# Mean nearest-neighbour distance, density and formation energy for a set of crystals that contain copper

For 8 crystals that contain copper, I calculated the mean nearest-neighbour distance, density and formation energy with WC in SIESTA. The results are in the table below.

```
crystal,structure,mean nearest-neighbour distance (Å),density (g/cm³),formation energy (eV/atom)
AlGaCu2S4,I-4,2.287,3.94,-0.7357
V2CuSe4,spinel,2.407,5.71,-0.5612
FeCu2SnS4,Fmm2,2.294,4.59,-0.3521
TlCuS2,P-4m2,2.373,6.18,-0.2453
AlNiCu,P3m1,2.464,6.91,-0.2239
CuSeS,Pca2_1,2.294,5.65,-0.1714
TlCuTe2,P-4m2,2.668,6.87,0.0142
CuPTe2,R-3m,2.754,6.80,0.1501
```

The highest density belongs to AlNiCu (6.91 g/cm³), and the lowest density to AlGaCu2S4 (3.94 g/cm³). There is a general tendency for the density to be higher where the mean nearest-neighbour distance is larger.

This does not hold for CuPTe2 and AlNiCu. The mean nearest-neighbour distance of CuPTe2 is larger, at 2.754 Å against 2.464 Å, but its density is lower, at 6.80 g/cm³ against 6.91 g/cm³. For AlGaCu2S4 and CuSeS, the mean nearest-neighbour distance hardly differs (2.287 Å against 2.294 Å), while the density differs clearly (3.94 g/cm³ against 5.65 g/cm³). The 4 crystals that contain sulfur have a mean density of 5.09 g/cm³, the others one of 6.57 g/cm³.